## Calculated values of density of states near the Fermi level and formation energy for crystals of space group Pm

Calculations with r2SCAN in GPAW were carried out for 10 crystals of space group Pm. The resulting density of states near the Fermi level and formation energy are summarized in the table. Unlike the other quantities, the mean atomic mass was not calculated but derived from the formula.

| crystal | mean atomic mass (u) | DOS within 0.2 eV of the Fermi level (states/eV per atom) | formation energy (eV/atom) |
|---|---|---|---|
| InAg7AuSn | 118.6 | 0.294 | 0.05 |
| V3WSi2Ge2 | 67.3 | 0.590 | -0.13 |
| HfCo2NiSi4 | 58.4 | 0.522 | -0.34 |
| HfNiPd2Si4 | 70.3 | 0.458 | -0.35 |
| Ni3IrSi2Ge2 | 71.2 | 0.268 | -0.42 |
| NiPd3Pt2Ge3 | 109.6 | 0.228 | -0.46 |
| Pd4Si3Ge | 72.8 | 0.240 | -0.48 |
| Ni2Pt2Si3Ge | 83.1 | 0.253 | -0.52 |
| ZrPt3Si2Ge2 | 109.7 | 0.444 | -0.52 |
| NiPd2RuSi4 | 60.6 | 0.217 | -0.53 |

In most cases, the formation energy is higher where the density of states near the Fermi level is higher. An exception to this tendency is provided by ZrPt3Si2Ge2 and NiPd3Pt2Ge3: ZrPt3Si2Ge2 has the higher density of states near the Fermi level of the two (0.444 states/eV per atom against 0.228 states/eV per atom), yet its formation energy (-0.52 eV/atom) is lower than that of NiPd3Pt2Ge3 (-0.46 eV/atom). The tendency is also broken by HfCo2NiSi4 and InAg7AuSn. The density of states near the Fermi level of HfCo2NiSi4 (0.522 states/eV per atom) is higher than that of InAg7AuSn (0.294 states/eV per atom), but the formation energy of HfCo2NiSi4 (-0.34 eV/atom) is lower than the 0.05 eV/atom reported for InAg7AuSn. The formation energy is highest for InAg7AuSn (0.05 eV/atom) and lowest for NiPd2RuSi4 (-0.53 eV/atom).